The table lists the density of states near the Fermi level and maximum atomic spin moment of 11 crystals that contain iron. We calculate all values with rSCAN in VASP. Before computing these values, we optimize the structures with PBEsol.

| crystal | structure | DOS within 0.2 eV of the Fermi level (states/eV per atom) | max. spin moment of an atom (μB) |
|---|---|---|---|
| Ca2Fe2S2OF2 | I4/mmm | 0.3 | 3.5 |
| BiFeO3 | R3c | 0.3 | 3.9 |
| Fe3Ni2 | Fmmm | 0.7 | 2.8 |
| TiFe2BiO6 | R3 | 0.7 | 3.8 |
| Mn3Fe5 | Im-3m | 0.9 | 2.3 |
| MnFeCo2Ni4 | Pmm2 | 0.6 | 3.4 |
| Fe3Co3Pt2 | Pmmm | 0.7 | 3.1 |
| FeGe | P2_13 | 0.8 | 1.7 |
| FeCuBr4 | Cmmm | 0.5 | 3.8 |
| Fe3NiN | Pm-3m | 0.7 | 2.7 |
| Sr2Fe2S2OF2 | I4/mmm | 0.2 | 3.5 |

The table spans density of states near the Fermi level values between 0.2 states/eV per atom, for Sr2Fe2S2OF2, and 0.9 states/eV per atom, for Mn3Fe5. The density of states near the Fermi level and the maximum atomic spin moment run in opposite directions: where the density of states near the Fermi level is higher, the maximum atomic spin moment is usually smaller. One exception is TiFe2BiO6: its density of states near the Fermi level is higher than that of MnFeCo2Ni4 (0.7 states/eV per atom against 0.6 states/eV per atom), yet its maximum atomic spin moment is larger (3.8 μB against 3.4 μB). The 4 crystals that contain oxygen have a mean density of states near the Fermi level of 0.4 states/eV per atom, and the remaining ones a mean density of states near the Fermi level of 0.7 states/eV per atom.